Calculated maximum atomic spin moment and maximum gap near the Fermi level of point defects in crystals that contain magnesium

Below are the maximum atomic spin moment and maximum gap near the Fermi level of 10 point defects in crystals that contain magnesium, obtained from LAK calculations in VASP. The crystal structures had been relaxed beforehand with PBE.

<table>
<tr><th>crystal</th><th>crystal structure</th><th>defect</th><th>max. spin moment of an atom (μB)</th><th>max. gap near the Fermi level (eV)</th></tr>
<tr><td>Mg2SiGeO6</td><td>R3</td><td>In-doped, cell of 40 atoms</td><td>0.1</td><td>4.63</td></tr>
<tr><td>Mg5CdO6</td><td>C2/m</td><td>Mg vacancy (site 2 of 3), cell of 35 atoms</td><td>0.2</td><td>3.66</td></tr>
<tr><td>MgZnW2O8</td><td>P2</td><td>Nb-doped, cell of 24 atoms</td><td>0.1</td><td>3.36</td></tr>
<tr><td>MgZnO2</td><td>R-3m</td><td>N-doped, cell of 28 atoms</td><td>0.4</td><td>2.34</td></tr>
<tr><td>MgTiB2O6</td><td>R-3</td><td>In-doped, cell of 40 atoms</td><td>0.3</td><td>3.06</td></tr>
<tr><td>MgSn2O3</td><td>P2_1/m</td><td>Au-doped, cell of 24 atoms</td><td>0.5</td><td>0.96</td></tr>
<tr><td>MgSeO</td><td>R3</td><td>N-doped, cell of 24 atoms</td><td>0.2</td><td>1.33</td></tr>
<tr><td>Mg2GeSnO6</td><td>R3</td><td>B-doped, cell of 40 atoms</td><td>0.2</td><td>2.45</td></tr>
<tr><td>MgZnSi2O6</td><td>R3</td><td>25% Ga</td><td>0.1</td><td>4.70</td></tr>
<tr><td>Mg5ZnO6</td><td>C2/m</td><td>16.7% N</td><td>0.6</td><td>2.40</td></tr>
</table>

Ordered by maximum gap near the Fermi level, the crystals fall roughly into the reverse order of maximum atomic spin moment. One departure from this trend concerns In-doped MgTiB2O6 and N-doped MgSeO. Although the maximum gap near the Fermi level of In-doped MgTiB2O6 is larger (3.06 eV versus 1.33 eV), its maximum atomic spin moment is larger (0.3 μB versus 0.2 μB).